We calculated formation energy, lattice parameter a and density for 7 crystals of space group Fd-3m that contain carbon. The method was PBEsol, and the program was GPAW 26.7.0. No calculation was needed for the mean atomic mass. The formula gives it.

```
crystal,mean atomic mass (u),formation energy (eV/atom),a (Å),density (g/cm³)
Si2C,23,0.608,8.08,3.4
ZrHfC2,73,-0.972,9.28,9.8
Fe3C4,31,1.144,8.01,5.6
ZrTaC2,74,-0.862,9.09,10.5
TaNbC2,74,-0.664,8.89,11.3
Ti2C,36,-0.709,8.55,4.6
TiTaC2,63,-0.842,8.75,10.0
```

As a tendency, a larger lattice parameter a goes with a lower formation energy. TaNbC2 and Ti2C go against the tendency. The lattice parameter a is larger for TaNbC2, at 8.89 Å against 8.55 Å. Its formation energy is still higher, at −0.664 eV/atom against −0.709 eV/atom. ZrHfC2 has the largest lattice parameter a in the table, at 9.28 Å. Fe3C4 has the smallest, at 8.01 Å.